# Point defects in crystals that contain nitrogen: maximum shift of a host atom and maximum gap near the Fermi level from calculation

Using Quantum ESPRESSO, the maximum shift of a host atom and maximum gap near the Fermi level of the 16 point defects in crystals that contain nitrogen collected in this table were computed with PBEsol.

```
crystal     crystal structure                                                                                    defect  max. shift of a host atom (Å)  max. gap near the Fermi level (eV)
Al2BN3                      –                                                        N vacancy, sheet, cell of 23 atoms                           0.17                                 2.8
Si3Ge3N8                  P-6                                                N vacancy (next to 3 Ge), cell of 27 atoms                           0.11                                 1.5
YScAl2N4                 P2/m                                                       Al-on-Sc antisite, cell of 32 atoms                           0.08                                 0.8
AlBN2                    P3m1  B-on-Al antisite (site 2 of 2), −2% biaxial strain in the (0001) plane, cell of 32 atoms                           0.26                                 3.5
GaInN2                   P3m1                                                         In interstitial, cell of 37 atoms                           0.84                                 0.3
Al2Ga3InN6               P3m1                                                         Ar interstitial, cell of 37 atoms                           1.24                                 1.2
Al2GaInN4                  Pm                                                       Al-on-In antisite, cell of 32 atoms                           0.21                                 2.1
YSc2Al3N6                  C2                                                          H interstitial, cell of 37 atoms                           0.28                                 0.9
BN                          –                                                        B vacancy, sheet, cell of 31 atoms                           0.12                                 3.0
ZnGeN2                    R3m                                       N vacancy (next to 3 Ge and 1 Zn), cell of 27 atoms                           0.08                                 0.6
Ga5InN6                  P3m1                                                Ga vacancy (site 2 of 5), cell of 35 atoms                           0.32                                 1.1
Sc2Al2InN5               R-3m                                                              Al vacancy, cell of 39 atoms                           0.14                                 1.6
Ga3InN4                  P3m1                                                 N vacancy (site 3 of 4), cell of 31 atoms                           0.27                                 0.7
Sc3InN4                  R-3m                                                Sc vacancy (site 2 of 2), cell of 31 atoms                           0.14                                 1.0
SrZrN2                   R-3m                                                              Sr vacancy, cell of 51 atoms                           0.15                                 0.6
Ga3AlN4                  P3m1                                                         Al interstitial, cell of 33 atoms                           1.47                                 1.3
```

No clear relation between the maximum shift of a host atom and the maximum gap near the Fermi level is apparent in this table. Splitting the table into the 6 crystals that contain gallium and the rest gives mean values of maximum shift of a host atom of 0.72 Å and 0.15 Å, respectively.